**The mean nearest-neighbour distance and surface energy of films with (001) faces**

Calculations with MACE-MPA-0 in MACE 0.3.16 have given us the mean nearest-neighbour distance and surface energy of 19 films with (001) faces, which are set out in the table below.

| crystal | crystal structure | film | mean nearest-neighbour distance (Å) | surface energy (J/m²) |
|---|---|---|---|---|
| NaMgAs(001) | P4/nmm | 21.6 Å | 2.84 | 0.3 |
| Fe(001) | fcc | 10.2 Å | 2.44 | 2.3 |
| TiO2(001) | rutile | 7.4 Å | 1.89 | 1.4 |
| Ta3Si4Ge2(001) | C2 | 13.3 Å | 2.61 | 1.6 |
| Al2Ge2O7(001) | C2/c | 13.7 Å | 1.76 | 1.1 |
| Al2CoPt(001) | P2_1 | 4.7 Å | 2.41 | 1.7 |
| YNbO4(001) | P2/c | 8.0 Å | 1.97 | 0.8 |
| CoNi2Si6(001) | Immm | 22.7 Å | 2.32 | 1.3 |
| Pt(001) | fcc | 9.9 Å | 2.78 | 2.0 |
| TaNO(001) | C2/m | 19.2 Å | 1.95 | 1.0 |
| ZrSi(001) | Cmcm | 13.2 Å | 2.57 | 1.9 |
| HfTiO4(001) | P2/c | 10.2 Å | 1.96 | 1.1 |
| MnAl12(001) | Im-3 | 7.4 Å | 2.62 | 1.1 |
| ZrGe(001) | Pnma | 10.8 Å | 2.73 | 1.5 |
| CaAg(001) | Cmcm | 13.7 Å | 3.03 | 0.6 |
| SrRuO3(001) | Pnma | 8.4 Å | 2.07 | 1.1 |
| CsBr(001) | rock salt | 10.8 Å | 3.66 | 0.1 |
| AgCl(001) | rock salt | 16.8 Å | 2.79 | 0.1 |
| AlCo(001) | P2_13 | 11.5 Å | 2.38 | 2.0 |

The surface energy of Pt(001) and of AgCl(001) differs clearly (2.0 J/m² and 0.1 J/m²) even though their mean nearest-neighbour distance is nearly identical (2.78 Å and 2.79 Å). No consistent trend links the surface energy to the mean nearest-neighbour distance across these crystals.